**The densities of states near the Fermi level of crystals that contain zirconium**

For 9 crystals that contain zirconium, the densities of states near the Fermi level were calculated with PBE, using VASP. The table collects the results. The structures used here come from an earlier relaxation with r2SCAN. The mean atomic mass is not a calculated result. It follows directly from the formula.

| crystal | mean atomic mass (u) | DOS within 0.2 eV of the Fermi level (states/eV per atom) |
|---|---|---|
| ZrTa4N5 (P-6m2) | 88.51 | 0.23 |
| ZrAs (P6_3/mmc) | 83.07 | 0.33 |
| ZrHf2NbN4 (Cmmm) | 74.64 | 0.37 |
| ZrTiW2N4 (I-4m2) | 70.35 | 0.55 |
| Zr2Al (I4/mcm) | 69.81 | 1.13 |
| ZrZnSi (P-62m) | 61.56 | 0.31 |
| Zr2TiPdSi4 (Pm) | 56.13 | 0.54 |
| ZrTi3Si2Ge2 (Pm) | 54.53 | 0.39 |
| Sr2ZrNbO6 (I4/m) | 45.54 | 0.24 |

Zr2Al has the highest density of states near the Fermi level in the table, 1.13 states/eV per atom, and ZrTa4N5 has the lowest, at 0.23 states/eV per atom. No clear connection between the density of states near the Fermi level and the mean atomic mass appears among these crystals.